## Germanium-doped crystals: calculated density of states near the Fermi level, distance to the site's neighbours and change in volume per atom

The following table gives the density of states near the Fermi level, distance to the site's neighbours and change in volume per atom for 15 germanium-doped crystals. These values come from HSE06 calculations carried out in the unnamed code.

| crystal | crystal structure | defect | DOS within 0.4 eV of the Fermi level (states/eV per atom) | mean distance to neighbours (Å) | change in volume (%) |
|---|---|---|---|---|---|
| HfNi2Si2 | I4/mmm | Ge-doped, cell of 45 atoms | 0.3 | 2.3143 | 0.450 |
| Nb2Si3C5 | P3m1 | Ge-doped, cell of 40 atoms | 0.3 | 2.3907 | 2.640 |
| AlCo | CsCl type | Ge-doped, cell of 32 atoms | 0.3 | 2.4154 | 0.095 |
| YSi2 | I4_1/amd | Ge-doped, cell of 30 atoms | 0.3 | 2.4562 | 0.769 |
| CoSi2 | fluorite | Ge-doped, cell of 24 atoms | 0.2 | 2.5154 | 3.685 |
| SrGa2Au2 | Cmme | Ge-doped, cell of 30 atoms | 0.3 | 2.6304 | −0.119 |
| AlAs | NiAs type | Ge-doped, cell of 48 atoms | 0.2 | 2.6588 | 0.463 |
| ScInPdPt | F-43m | Ge-doped, cell of 32 atoms | 0.4 | 2.7399 | −0.999 |
| InPt7 | Fm-3m | Ge-doped, cell of 32 atoms | 0.8 | 2.7695 | −0.732 |
| TiAl3 | Cu3Au type | Ge-doped, cell of 32 atoms | 0.4 | 2.7976 | −0.031 |
| Ti5Sn3 | P6_3/mcm | Ge-doped, cell of 32 atoms | 0.5 | 2.8155 | −1.214 |
| Ti10Ga6C | P-31m | Ge-doped, cell of 51 atoms | 0.6 | 2.8254 | −0.187 |
| Nb3Si | Pm-3n | Ge-doped, cell of 32 atoms | 0.8 | 2.8732 | 0.442 |
| GaMo2C | P6_3/mmc | Ge-doped, cell of 32 atoms | 0.4 | 2.8744 | 0.088 |
| InTe | rock salt | Ge-doped, cell of 32 atoms | 0.4 | 3.0326 | −0.663 |

Ge-doped CoSi2 has the largest change in volume per atom in the table, and Ge-doped Ti5Sn3 has the smallest change in volume per atom. The change in volume per atom mostly decreases as the density of states near the Fermi level increases. Ge-doped Nb3Si departs from this trend. Its density of states near the Fermi level is higher than that of Ge-doped ScInPdPt (0.8 states/eV per atom against 0.4 states/eV per atom), yet its change in volume per atom is larger (0.442 % against −0.999 %).